**Computed shear modulus and volume per atom of crystals that contain sulfur**

The table below lists the shear modulus and volume per atom of 11 crystals that contain sulfur. All values were calculated with PET-MAD-S 1.6+D3(BJ) in UPET.

```
crystal            shear modulus (GPa)  volume per atom (Å³)
Sb2TeSI2 (Pmn2_1)                  9.9                32.924
Hg4Se3S (Cm)                      10.4                26.738
GeSnTeS3 (P1)                     12.8                27.857
Sn4SeS7 (Pm)                      22.2                23.301
ZrSn3S8 (P-3m1)                   22.2                22.957
ZnCdGeS4 (Imma)                   25.9                19.873
ZnCdSiS4 (Imma)                   26.6                19.099
MgZn4SeS4 (R3m)                   28.1                20.446
Mo4Te2Se3S3 (Pm)                  34.7                20.689
W3Se2S4 (Cm)                      36.9                18.700
ZnS (P6_222)                      43.4                17.438
```

Broadly, the volume per atom moves against the shear modulus: a higher shear modulus mostly goes with a smaller volume per atom. Compare Mo4Te2Se3S3 with ZnCdGeS4: the shear modulus of Mo4Te2Se3S3 is higher (34.7 GPa against 25.9 GPa), while its volume per atom is larger (20.689 Å³ against 19.873 Å³). This runs against the tendency. The largest volume per atom in the table belongs to Sb2TeSI2 (32.924 Å³). The smallest volume per atom belongs to ZnS (17.438 Å³).